## Change in volume per atom and distance to the site's neighbours of caesium-doped crystals

Using SevenNet 0.13.0, the change in volume per atom and distance to the site's neighbours were calculated at the SevenNet-l3i5 level for 6 caesium-doped crystals, and the values are summarised in the following table.

```
crystal    crystal structure                      defect  change in volume (%)  mean distance to neighbours (Å)
Rb                       bcc  Cs-doped, cell of 32 atoms                   1.1                            5.038
KSn2Cl5               I4/mcm  Cs-doped, cell of 32 atoms                   3.2                            3.625
RbLuSe2                 R-3m  Cs-doped, cell of 28 atoms                   1.0                            3.496
BaCu2S2               I4/mmm  Cs-doped, cell of 25 atoms                   2.1                            3.382
Ba2TiNbO6             P4/mmm  Cs-doped, cell of 30 atoms                   1.8                            2.981
RbF                rock salt  Cs-doped, cell of 32 atoms                   1.3                            2.964
```

Values of the distance to the site's neighbours range from 2.964 Å for Cs-doped RbF to 5.038 Å for Cs-doped Rb. The data show no consistent trend linking the change in volume per atom to the distance to the site's neighbours.